### Computed elastic constant C13, minimum optical phonon frequency, shear modulus and volume per atom across crystals that contain indium

This table collects 16 crystals that contain indium. Their elastic constant C13, minimum optical phonon frequency, shear modulus and volume per atom were calculated with UPET at the PET-OMat-S+D3(BJ) level.

| crystal | structure | C13 (GPa) | min. optical phonon at Γ (cm⁻¹) | shear modulus (GPa) | volume per atom (Å³) |
|---|---|---|---|---|---|
| AlGa3In2N6 | P31m | 85 | 117.70 | 87.12 | 12.614 |
| ScIn5N6 | P31m | 86 | 94.40 | 53.61 | 15.505 |
| Ga3In2N5 | R3m | 76 | 60.87 | 78.96 | 13.179 |
| AlIn2As2P | I-4m2 | 51 | 55.89 | 30.00 | 25.492 |
| InSbTe2S | R3m | 24 | 47.83 | 6.65 | 28.370 |
| InBiS3 | R3m | 21 | 45.65 | 16.48 | 23.681 |
| AlIn3Sb3P | R3m | 28 | 38.47 | 23.24 | 30.897 |
| Ga3In2Sb5 | I-4m2 | 36 | 31.32 | 23.26 | 31.204 |
| ScInSe3 | P3m1 | 19 | 28.06 | 16.79 | 26.135 |
| Al2Ga2InSb5 | R3m | 27 | 27.63 | 25.72 | 30.154 |
| InBi3Te3Se3 | R3m | 26 | 21.02 | 12.31 | 30.047 |
| GaIn3Te4 | P3m1 | 13 | 19.36 | 13.52 | 33.715 |
| GaInSe2 | P-6m2 | 11 | 19.07 | 16.19 | 26.945 |
| GaInS2 | P3m1 | 11 | 18.48 | 19.79 | 23.717 |
| In2SbI | P6_3mc | 7 | 13.08 | 7.54 | 40.037 |
| InB5N6 | P-62m | 3 | -183.14 | 82.86 | 9.868 |

Looking at elastic constant C13 and minimum optical phonon frequency side by side, most crystals with a higher elastic constant C13 also show a higher minimum optical phonon frequency. One exception is Ga3In2Sb5. Its elastic constant C13 is higher than that of InSbTe2S (36 GPa against 24 GPa), yet its minimum optical phonon frequency is lower (31.32 cm⁻¹ against 47.83 cm⁻¹). The mean elastic constant C13 is 62 GPa for the 4 crystals that contain nitrogen and 23 GPa for all the others.

Negative values in this phonon table are how the workflow reports imaginary frequencies. If one appears, the structure is not stable in the form given here.